## Computed lattice parameter a and density of states near the Fermi level, crystals of the CsCl type

Here we list 13 crystals of the CsCl type together with their lattice parameter a and density of states near the Fermi level. The values are results of SCAN calculations that we run in GPAW.

| crystal | a (Å) | DOS within 0.2 eV of the Fermi level (states/eV per atom) |
|---|---|---|
| ScCd | 3.50 | 0.72 |
| CaPd | 3.49 | 0.36 |
| TiAu | 3.24 | 0.67 |
| InRh | 3.20 | 0.53 |
| ScRu | 3.19 | 0.77 |
| ZnAu | 3.13 | 0.22 |
| NiHg | 3.10 | 0.57 |
| LiAu | 3.08 | 0.22 |
| TiRu | 3.06 | 0.23 |
| FePd | 3.03 | 1.00 |
| FeRh | 2.99 | 0.78 |
| FeNi | 2.84 | 1.26 |
| BePd | 2.80 | 0.39 |

The density of states near the Fermi level does not follow the lattice parameter a in any clear way here.